The table below lists the shear modulus, elastic constant C33 and minimum optical phonon frequency of 10 crystals of space group I-4m2 that contain phosphorus, calculated with PBE in GPAW.

```
crystal    shear modulus (GPa)  C33 (GPa)  min. optical phonon at Γ (cm⁻¹)
In3AsP2                   29.5         83                             54.4
AlIn2As2P                 32.0         87                             59.3
In2BP3                    40.0        147                             53.8
Al3Sb2P                   33.2         87                             62.4
Al2GaAsP2                 44.9        118                             94.5
In3Sb2P                   22.3         64                             37.5
Al2TlP3                   38.2        101                             65.2
AlIn2SbP2                 28.9         79                             44.5
Al3AsP2                   44.3        117                            106.5
YCoCuP2                   74.2        206                            127.5
```

Of all entries, In3Sb2P has the lowest shear modulus at 22.3 GPa, and YCoCuP2 the highest at 74.2 GPa. The shear modulus and the elastic constant C33 tend to rise together: a higher shear modulus usually comes with a higher elastic constant C33. Not every pair follows the pattern. For Al2GaAsP2 and In2BP3, the shear moduli are 44.9 GPa and 40.0 GPa, so Al2GaAsP2 has the higher shear modulus, yet the elastic constants C33 are 118 GPa and 147 GPa, and the elastic constant C33 of Al2GaAsP2 is the lower one.